Change in volume per atom and distance to the site's neighbours for a set of point defects in crystals that contain calcium

Listed here are 11 point defects in crystals that contain calcium with their change in volume per atom and distance to the site's neighbours, calculated with PET-OMat-S in UPET.

| crystal | crystal structure | defect | change in volume (%) | mean distance to neighbours (Å) |
|---|---|---|---|---|
| BaCaF4 | R-3m | Lu-doped, cell of 24 atoms | -4.52 | 2.3555 |
| Ca2In8Ag | P4/mmm | Zn-doped, cell of 44 atoms | -0.83 | 3.2835 |
| Ca3ZnCu2O6 | P2/m | 4.17% N | 0.25 | 1.8874 |
| CaFe2As2 | I4/mmm | Ni-doped, cell of 25 atoms | 0.35 | 2.3679 |
| CaZn2Sb2 | P-3m1 | Al-doped, cell of 30 atoms | 0.48 | 2.7253 |
| CaSO4 | Cmcm | In-doped, cell of 48 atoms | 0.48 | 2.5177 |
| CaCu2Si2 | I4/mmm | 10% Ge | 0.83 | 2.4678 |
| CaHfCu7Hg3 | Pm | 7.14% Ag | 1.97 | 2.7936 |
| Ca2SnP2Cl2 | Pm | 25% Si | 2.04 | 2.5084 |
| CaV2O6 | C2/m | 16.7% Mo | 2.66 | 1.8811 |
| Ca2WMoO8 | C2 | 12.5% N | 2.67 | 1.8989 |

We find no clear link between the distance to the site's neighbours and the change in volume per atom here. The distance to the site's neighbours of Lu-doped BaCaF4 (2.3555 Å) is close to that of Ni-doped CaFe2As2 (2.3679 Å). The change in volume per atom, however, is -4.52 % for Lu-doped BaCaF4 and 0.35 % for Ni-doped CaFe2As2. Zn-doped Ca2In8Ag has the largest distance to the site's neighbours, at 3.2835 Å, and CaV2O6 with 16.7% Mo the smallest, at 1.8811 Å.